Each of the 9 crystals of two elements in the table was calculated with PET-OMAD-S in UPET 0.3.1, and the table gives the resulting transverse speed of sound, elastic constant C44 and elastic constant C12.

| crystal | structure | transverse speed of sound (km/s) | C44 (GPa) | C12 (GPa) |
|---|---|---|---|---|
| NiP2 | Pa-3 | 4.1 | 68.6 | 90 |
| CdTe | zinc blende | 1.5 | 19.2 | 35 |
| NbPd3 | I4/mmm | 2.8 | 114.7 | 175 |
| ScZn | CsCl type | 2.8 | 63.7 | 61 |
| ZnO | zinc blende | 2.6 | 60.3 | 130 |
| NaZn2 | P6/mmm | 2.0 | 16.0 | 17 |
| CaSi2 | P4_332 | 2.3 | 20.9 | 61 |
| TiAs | rock salt | 3.3 | 41.7 | 41 |
| RbCl | CsCl type | 1.8 | 8.4 | 8 |

Among these crystals, NiP2 has the highest transverse speed of sound, 4.1 km/s, and CdTe has the lowest, 1.5 km/s. Crystals with a higher transverse speed of sound tend to have a higher elastic constant C44 as well, though not in every case. The tendency does not hold for TiAs and NbPd3. Although the transverse speed of sound of TiAs is higher (3.3 km/s compared with 2.8 km/s), its elastic constant C44 of 41.7 GPa is lower than the 114.7 GPa of NbPd3.